Crystals of space group I-4m2: effective hole mass and band gap

The table below gives the effective hole mass and band gap of 7 crystals of space group I-4m2, calculated with r2SCAN in VASP. All crystal structures were relaxed beforehand with PBE.

```
crystal   hole mass (mₑ)  band gap (eV)
Si2Ge3Sn             0.1          0.413
Al3SbAs2             0.2          1.542
Si4GeC5              0.5          1.734
Mg2Zn3O5             1.0          2.010
Zn4CdS5              0.4          2.198
Mg5TeSe4             0.7          2.441
Sc2AsPO8             3.3          4.422
```

At 4.422 eV, the band gap of Sc2AsPO8 is the largest in the table. The band gap of Si2Ge3Sn, at 0.413 eV, is the smallest. Where the band gap is larger, the effective hole mass is generally larger too. Zn4CdS5 is an exception: its band gap is larger than that of Si4GeC5 (2.198 eV against 1.734 eV), yet its effective hole mass is smaller (0.4 mₑ against 0.5 mₑ).